## Work function, mean nearest-neighbour distance, surface energy and maximum atomic spin moment in films with (110) faces

Using the unnamed code and the PBEsol method, we computed the work function, mean nearest-neighbour distance, surface energy and maximum atomic spin moment for 8 films with (110) faces, and the table gathers them in one place.

| crystal | crystal structure | film | work function (eV) | mean nearest-neighbour distance (Å) | surface energy (J/m²) | max. spin moment of an atom (μB) |
|---|---|---|---|---|---|---|
| EuB6(110) | Pm-3m | 8.8 Å | 5.026 | 1.8472 | 3.2 | 6.6 |
| Fe2CoNiB2(110) | Fmm2 | 3.6 Å | 4.558 | 1.9596 | 2.8 | 2.4 |
| FeNi(110) | P4/mmm | 3.5 Å | 4.734 | 2.3923 | 2.7 | 2.8 |
| FeNi2(110) | I4/mmm | 5.2 Å | 4.893 | 2.4303 | 2.7 | 3.0 |
| FeCo2Pt(110) | Pmmm | 4.2 Å | 5.212 | 2.4312 | 2.1 | 2.8 |
| CoNiPd2(110) | Pmm2 | 4.3 Å | 5.142 | 2.4394 | 1.8 | 2.0 |
| TaAlCo2(110) | Heusler | 8.3 Å | 4.709 | 2.4592 | 2.4 | 0.0 |
| Mn2IrGe(110) | F-43m | 4.1 Å | 4.383 | 2.5406 | 1.9 | 3.7 |

There is a general tendency in the table for a higher surface energy to go along with a smaller mean nearest-neighbour distance. One exception is TaAlCo2(110). Its surface energy of 2.4 J/m² is higher than the 2.1 J/m² of FeCo2Pt(110), but its mean nearest-neighbour distance, at 2.4592 Å, is larger than that of FeCo2Pt(110), at 2.4312 Å. The largest mean nearest-neighbour distance belongs to Mn2IrGe(110) (2.5406 Å), while EuB6(110) has the smallest (1.8472 Å).